What follows is a table of 10 crystals of space group P3m1, each given with its formation energy, density and mean nearest-neighbour distance. None of these figures was measured: they come from calculations with r2SCAN, carried out in VASP 6.6.1.

```
crystal,formation energy (eV/atom),density (g/cm³),mean nearest-neighbour distance (Å)
Si3CO8,-2.375,2.06,1.497
Y2AlGaN4,-1.268,4.75,2.025
MgSnN2,-0.415,5.06,2.047
Ta2W4CN5,-0.451,15.67,2.194
ZrHf3Nb2N6,-1.718,10.94,2.227
MgBeHgS3,-0.896,4.38,2.289
NbVSi,0.032,5.94,2.449
SiGe4Sn,0.062,4.99,2.462
Zn2Ga5Ge,0.110,5.78,2.544
BaGa4Sn,-0.266,6.09,2.890
```

The mean nearest-neighbour distance ranges from 1.497 Å for Si3CO8 to 2.890 Å for BaGa4Sn. Crystals with a larger mean nearest-neighbour distance tend, on the whole, to have a higher formation energy as well. One departure from the rule concerns ZrHf3Nb2N6 and MgSnN2. Although ZrHf3Nb2N6 has the larger mean nearest-neighbour distance (2.227 Å, compared with 2.047 Å), its formation energy of -1.718 eV/atom is lower than the -0.415 eV/atom of MgSnN2. A close match in mean nearest-neighbour distance does not guarantee a close match in formation energy. Ta2W4CN5 and ZrHf3Nb2N6 lie at 2.194 Å and 2.227 Å in the one, yet at -0.451 eV/atom and -1.718 eV/atom in the other.